This table covers 11 point defects in crystals that contain nitrogen. For each of them it gives the defect formation energy, maximum shift of a host atom, maximum gap near the Fermi level and outward shift of the neighbours. The values come from r2SCAN calculations run in the unnamed plane-wave code.

| crystal | crystal structure | defect | defect formation energy (eV) | max. shift of a host atom (Å) | max. gap near the Fermi level (eV) | mean outward shift of neighbours (Å) |
|---|---|---|---|---|---|---|
| NaNO3 | R-3c | N vacancy, cell of 29 atoms | 2.951 | 1.030 | 1.8 | -0.36 |
| Ga4PN3 | P-43m | P vacancy, cell of 63 atoms | 1.914 | 0.186 | 0.4 | -0.19 |
| Ge2SiN4 | Cc | N vacancy (site 4 of 4), cell of 27 atoms | 2.775 | 0.208 | 0.9 | -0.12 |
| ScAlIn3N5 | R3m | N vacancy (site 2 of 5), cell of 29 atoms | 2.006 | 0.128 | 1.1 | -0.11 |
| ScAlN2 | C2/m | Al-on-Sc antisite (site 1 of 2), cell of 24 atoms | 1.451 | 0.085 | 1.5 | -0.07 |
| Si3Ge3N8 | Imm2 | N vacancy (site 2 of 4), cell of 27 atoms | 3.548 | 0.127 | 1.5 | 0.01 |
| Sc8Al2GaInN12 | P-1 | N vacancy (site 1 of 6), cell of 23 atoms | 2.992 | 0.278 | 0.6 | 0.05 |
| AlIn2N3 | Cm | N vacancy (site 3 of 6), cell of 23 atoms | 3.343 | 0.260 | 1.4 | 0.05 |
| ScAl2InN4 | P3m1 | In-on-Sc antisite, cell of 32 atoms | 3.728 | 0.103 | 1.8 | 0.05 |
| Sc5InN6 | P2/m | N vacancy (site 3 of 4), cell of 23 atoms | 4.409 | 0.077 | 0.5 | 0.07 |
| Sc3Ga2InN6 | Cm | Sc vacancy (site 2 of 3), cell of 23 atoms | 9.115 | 0.212 | 1.4 | 0.13 |

The Sc vacancy in Sc3Ga2InN6 has the largest outward shift of the neighbours of the table, 0.13 Å. The N vacancy in NaNO3 has the smallest, -0.36 Å. The table shows a tendency. A larger outward shift of the neighbours usually comes with a higher defect formation energy. An exception appears with the Al-on-Sc antisite in ScAlN2 and the N vacancy in NaNO3. With -0.07 Å, the Al-on-Sc antisite in ScAlN2 has the larger outward shift of the neighbours, while the N vacancy in NaNO3 has -0.36 Å. The defect formation energy of the Al-on-Sc antisite in ScAlN2, 1.451 eV, is lower than the 2.951 eV of the N vacancy in NaNO3. The mean outward shift of the neighbours is 0.04 Å for the 6 crystals that contain indium. For the rest it is -0.15 Å.